Density and volume per atom across crystals of space group I4/mmm

We calculated density and volume per atom for 10 crystals of space group I4/mmm with SevenNet-0+D3(BJ), using SevenNet 0.13.0. The table gives the results. The mean atomic mass column follows directly from each formula and was not calculated.

| crystal | mean atomic mass (u) | density (g/cm³) | volume per atom (Å³) |
|---|---|---|---|
| Ti2N2O | 27.95 | 3.285 | 14.1 |
| BaSrCa2Ti4O12 | 34.43 | 4.767 | 12.0 |
| Sc3InN4 | 38.21 | 5.492 | 11.6 |
| Rb2MgF4 | 38.75 | 3.898 | 16.5 |
| Rb2ZnF4 | 44.62 | 4.320 | 17.1 |
| Zr2N2O | 45.29 | 4.180 | 18.0 |
| Ag3Cl2F | 68.92 | 5.964 | 19.2 |
| Cs2AlInBr4Cl2 | 79.81 | 3.904 | 33.9 |
| Hf2N2O | 80.20 | 7.762 | 17.2 |
| Cs2AgBiBr6 | 106.21 | 4.877 | 36.2 |

- Where the volume per atom is larger, the mean atomic mass is mostly higher as well.
- The trend does not hold for Ti2N2O and Sc3InN4. With 14.1 Å³ against 11.6 Å³, the volume per atom of Ti2N2O is larger, while its mean atomic mass, 27.95 u against 38.21 u, is lower.
- Down the group, the volume per atom does not change in one direction: Ti2N2O 14.1 Å³, Zr2N2O 18.0 Å³, Hf2N2O 17.2 Å³.